### Gap between filled and empty levels, outward shift of the neighbours and maximum shift of a host atom of point defects in crystals that contain scandium

I ran PBE calculations in CP2K 2026.2 for 7 point defects in crystals that contain scandium, and the table collects the resulting gap between filled and empty levels, outward shift of the neighbours and maximum shift of a host atom.

| crystal | crystal structure | defect | gap between filled and empty levels (eV) | mean outward shift of neighbours (Å) | max. shift of a host atom (Å) |
|---|---|---|---|---|---|
| ScTaO4 | Cmmm | Ta-on-Sc antisite, cell of 24 atoms | 0.00 | -0.12 | 0.15 |
| Sc2AlGaN4 | P4/mmm | N vacancy (next to 1 Al, 1 Ga and 4 Sc), cell of 31 atoms | 0.00 | 0.02 | 0.28 |
| ScInPN | R3m | P vacancy, cell of 27 atoms | 0.00 | -0.21 | 0.40 |
| ScAlSb2 | R3m | Al-on-Sb antisite (next to 3 Al and 1 Sc), cell of 28 atoms | 0.41 | -0.14 | 0.52 |
| Sc2AlN3 | P-3m1 | Al-on-Sc antisite, cell of 24 atoms | 0.64 | -0.06 | 0.08 |
| ScAl2InN4 | P2/m | Sc-on-Al antisite (site 1 of 2), cell of 32 atoms | 1.72 | 0.08 | 0.09 |
| ScAlGa2N4 | P-42m | Sc-on-Al antisite, cell of 32 atoms | 2.38 | 0.15 | 0.16 |

On the whole, the outward shift of the neighbours rises along with the gap between filled and empty levels: where the gap between filled and empty levels is larger, the outward shift of the neighbours is usually larger too. The Al-on-Sb antisite in ScAlSb2 goes against this. Its gap between filled and empty levels is larger than that of the N vacancy in Sc2AlGaN4 (0.41 eV against 0.00 eV), yet its outward shift of the neighbours is smaller (-0.14 Å against 0.02 Å).